We calculate the minimum direct gaps of 11 crystals that contain scandium with rev-vdW-DF2, running VASP, and collect the results in this table. The calculations start from structures already relaxed with PBEsol. The calculations do not produce the mean atomic mass. We compute it from the formula.

| crystal | structure | minimum direct gap (eV) | mean atomic mass (u) |
|---|---|---|---|
| ScTaPb2O6 | Amm2 | 2.847 | 73.6 |
| ScGaBi2O6 | R-3 | 2.737 | 62.9 |
| ScInN2 | P-6m2 | 0.622 | 46.9 |
| Y2ScGaN4 | Cm | 1.309 | 43.6 |
| ScInO3 | P6_3/mmc | 2.415 | 41.6 |
| Sc2InN3 | P-3m1 | 2.111 | 41.1 |
| ScGa2InO6 | R3 | 2.970 | 39.5 |
| ScGaN2 | P-6m2 | 0.421 | 35.7 |
| Sc2GaN3 | P-3m1 | 1.990 | 33.6 |
| ScAlN2 | P-6m2 | 1.860 | 25.0 |
| ScAlN2 | R-3m | 2.570 | 25.0 |

Across these crystals, the mean atomic mass and the minimum direct gap do not relate in any obvious pattern.